### Computed volume per atom, band gap and density across crystals of three elements

For 14 crystals of three elements, we calculated the volume per atom, band gap and density with r2SCAN+D3(BJ) as implemented in the unnamed code.

```
crystal   structure  volume per atom (Å³)  band gap (eV)  density (g/cm³)
Zr4Se5S3         P1                 21.95           0.73              5.4
SrTiO3          R3c                 11.83           2.45              5.2
GaAlP2           Cm                 20.15           1.89              3.3
AlInP2          R3m                 22.73           1.66              3.7
Mo4Se3S5       P3m1                 18.81           0.48              5.7
ZrNbN2       P4/mmm                 11.26           0.00              7.8
Ga3AsP2        P3m1                 20.77           1.68              4.6
AuSn2Sb2       C222                 25.83           0.00              8.7
GaIn3N4      P6_3mc                 14.30           0.45              6.8
HfTiC           R3m                 14.51           0.00              9.1
GaInS3          R3c                 19.90           0.93              4.7
ZnCd3Se4      P-43m                 26.75           1.23              5.6
BaSr2O3        Cmcm                 17.88           3.19              5.6
TiSiO4         Cmmm                  9.02           1.50              4.3
```

A larger band gap generally goes with a lower density, although not in every case. The tendency does not hold for BaSr2O3 and TiSiO4. Although BaSr2O3 has a larger band gap, 3.19 eV compared with 1.50 eV, its density of 5.6 g/cm³ is higher than the 4.3 g/cm³ of TiSiO4. SrTiO3 and AlInP2 likewise run against the tendency. With 2.45 eV, SrTiO3 has a larger band gap than AlInP2, which has 1.66 eV. Nevertheless, the density of SrTiO3 is higher: 5.2 g/cm³ versus 3.7 g/cm³. Across the table, the density spans from 3.3 g/cm³ for GaAlP2 up to 9.1 g/cm³ for HfTiC.